**Crystals of space group Amm2 and their density and volume per atom**

We calculate the density and volume per atom of 13 crystals of space group Amm2 with PBEsol in VASP, and the following table reports the results. Unlike the other columns, the mean atomic mass requires no calculation, since the formula determines it.

\begin{tabular}{lrrr}
\hline
crystal & density (g/cm³) & mean atomic mass (u) & volume per atom (Å³) \\
\hline
Ta3VS10 & 4.0 & 65.31 & 27.118 \\
Zn2Pb4TeSe4S & 7.6 & 119.59 & 26.215 \\
Ba2AuPtAs2 & 8.7 & 136.09 & 25.945 \\
La2PdSi6 & 5.1 & 61.42 & 19.851 \\
In2Ni2CuAg & 8.5 & 86.41 & 16.976 \\
Ta3Nb3Ga4 & 11.2 & 110.05 & 16.358 \\
NaLaPb2O6 & 7.4 & 67.23 & 15.083 \\
HfWO5 & 7.5 & 63.19 & 14.028 \\
Sr2TiSnO6 & 5.7 & 43.78 & 12.710 \\
Fe5Co2NiPd2 & 9.3 & 66.86 & 11.917 \\
KLaTi2O6 & 5.2 & 36.97 & 11.790 \\
Fe4Co2NiPt & 10.7 & 74.38 & 11.556 \\
Hf3Ta5N8 & 15.0 & 97.02 & 10.748 \\
\hline
\end{tabular}

The table shows a general tendency for the mean atomic mass to rise as the density rises. Fe4Co2NiPt and Zn2Pb4TeSe4S depart from the trend. With a density of 10.7 g/cm³, Fe4Co2NiPt exceeds Zn2Pb4TeSe4S (7.6 g/cm³), yet the mean atomic mass of Fe4Co2NiPt, 74.38 u, is lower than that of Zn2Pb4TeSe4S, 119.59 u.

Density equals mean atomic mass over volume per atom. The atoms of Zn2Pb4TeSe4S are heavier than those of Fe4Co2NiPt, but the volume per atom, 26.215 Å³ against 11.556 Å³, is larger still in proportion, and so Zn2Pb4TeSe4S is the less dense crystal. The density spans a range from 4.0 g/cm³ for Ta3VS10 to 15.0 g/cm³ for Hf3Ta5N8.